# Crystals that contain platinum: formation energy and Fermi velocity

This table gives calculated formation energy and Fermi velocity of 15 crystals that contain platinum. The calculations were done with PBEsol in the unnamed code.

<table>
<tr><th>crystal</th><th>structure</th><th>formation energy (eV/atom)</th><th>mean Fermi velocity (×10⁵ m/s)</th></tr>
<tr><td>PtRhMo2</td><td>Pmm2</td><td>−0.310</td><td>5.289</td></tr>
<tr><td>AlNiAgPt</td><td>F-43m</td><td>−0.335</td><td>5.870</td></tr>
<tr><td>CoPt</td><td>WC type</td><td>−0.015</td><td>3.762</td></tr>
<tr><td>Sc2PtIr</td><td>P4/mmm</td><td>−1.106</td><td>5.829</td></tr>
<tr><td>NbAlPtRu</td><td>P4mm</td><td>−0.653</td><td>3.926</td></tr>
<tr><td>Ti2PtRh</td><td>P4/mmm</td><td>−0.785</td><td>3.372</td></tr>
<tr><td>Pt2SiGe</td><td>P4mm</td><td>−0.534</td><td>8.011</td></tr>
<tr><td>PtRhIr2</td><td>P4/mmm</td><td>0.264</td><td>4.275</td></tr>
<tr><td>PtIr</td><td>WC type</td><td>0.183</td><td>3.384</td></tr>
<tr><td>TiPt</td><td>P2_1/m</td><td>−0.955</td><td>3.524</td></tr>
<tr><td>PtIrSi</td><td>half-Heusler</td><td>−0.686</td><td>10.629</td></tr>
<tr><td>NiPt</td><td>R-3m</td><td>−0.044</td><td>3.370</td></tr>
<tr><td>PtRhRu2</td><td>P4mm</td><td>−0.005</td><td>4.905</td></tr>
<tr><td>MgNbPt2</td><td>P4/mmm</td><td>−0.757</td><td>6.054</td></tr>
<tr><td>PtRh</td><td>R-3m</td><td>0.003</td><td>4.362</td></tr>
</table>

The highest formation energy belongs to PtRhIr2 with 0.264 eV/atom, the lowest formation energy to Sc2PtIr with −1.106 eV/atom. No consistent trend connects the Fermi velocities to the formation energies in this set.